The table below lists the minimum direct gap, effective hole mass and effective electron mass of 9 crystals that contain sulfur, all calculated with PBEsol+D3 in GPAW 26.7.0. For the structures themselves we relied on a previous relaxation with r2SCAN+D3(BJ).

| crystal | structure | minimum direct gap (eV) | hole mass (mₑ) | electron mass (mₑ) |
|---|---|---|---|---|
| Ga4In4Se7S | P3m1 | 0.5 | 0.397 | 0.11 |
| Ga2TeS | R3m | 0.7 | 0.384 | 0.20 |
| Ga7InSe7S | P3m1 | 0.8 | 0.255 | 0.12 |
| Ga4Se3S | P3m1 | 0.9 | 0.284 | 0.16 |
| Ga4Se3S | Cm | 1.1 | 0.305 | 0.14 |
| In4SeS3 | P1 | 1.5 | 0.343 | 0.28 |
| H16C11S2 | P-1 | 1.8 | 2.116 | 3.28 |
| Al4Se3S | P3m1 | 2.0 | 0.493 | 0.57 |
| ZnPS3 | C2/m | 2.4 | 0.630 | 0.28 |

- Of all the crystals listed, ZnPS3 has the largest minimum direct gap (2.4 eV) and Ga4In4Se7S the smallest (0.5 eV).
- There is a tendency here: where the effective electron mass is larger, the minimum direct gap is mostly larger as well.
- The tendency does not always hold. For Ga2TeS the effective electron mass is 0.20 mₑ, for Ga4Se3S (Cm) it is 0.14 mₑ. The minimum direct gap of Ga2TeS is 0.7 eV, which is smaller than the 1.1 eV of Ga4Se3S (Cm).
- A second exception concerns H16C11S2 and ZnPS3. H16C11S2 has the larger effective electron mass, 3.28 mₑ against 0.28 mₑ, yet its minimum direct gap is smaller than that of ZnPS3, 1.8 eV against 2.4 eV.